The table below lists the maximum atomic orbital moment, density of states near the Fermi level and net spin moment per atom of 10 crystals that contain iron. All values were calculated with PBEsol+SOC in VASP. The structures were not relaxed in these calculations. They had already been relaxed with r2SCAN.

| crystal | structure | max. orbital moment of an atom (μB) | DOS within 0.2 eV of the Fermi level (states/eV per atom) | net moment per atom (μB) |
|---|---|---|---|---|
| AlFeCo2 | Heusler | 0.051 | 0.3 | 1.234 |
| Fe3Ge | P6_3/mmc | 0.056 | 0.7 | 1.620 |
| AlFeAu2O4 | R-3m | 0.060 | 0.6 | 0.409 |
| Fe2CoSn | F-43m | 0.061 | 0.7 | 1.366 |
| Fe2NiSn | F-43m | 0.065 | 0.8 | 1.281 |
| MnFe7 | Fm-3m | 0.067 | 1.3 | 2.698 |
| Ba2Fe2Se2OF2 | I4/mmm | 0.069 | 0.4 | 0.890 |
| FeSn | P6/mmm | 0.070 | 0.8 | 0.971 |
| Fe2O3 | R-3c | 0.074 | 1.3 | 1.440 |
| Fe2NiPt5 | I4/mmm | 0.076 | 1.1 | 1.103 |

The largest maximum atomic orbital moment in the table is found for Fe2NiPt5 (0.076 μB), and the smallest maximum atomic orbital moment for AlFeCo2 (0.051 μB). A higher density of states near the Fermi level mostly goes with a larger maximum atomic orbital moment in this table, but not in every case. Not all crystals follow the trend, as Fe3Ge and Ba2Fe2Se2OF2 show. The density of states near the Fermi level is higher for Fe3Ge (0.7 states/eV per atom versus 0.4 states/eV per atom), but the maximum atomic orbital moment of Fe3Ge, 0.056 μB, is smaller than that of Ba2Fe2Se2OF2, 0.069 μB.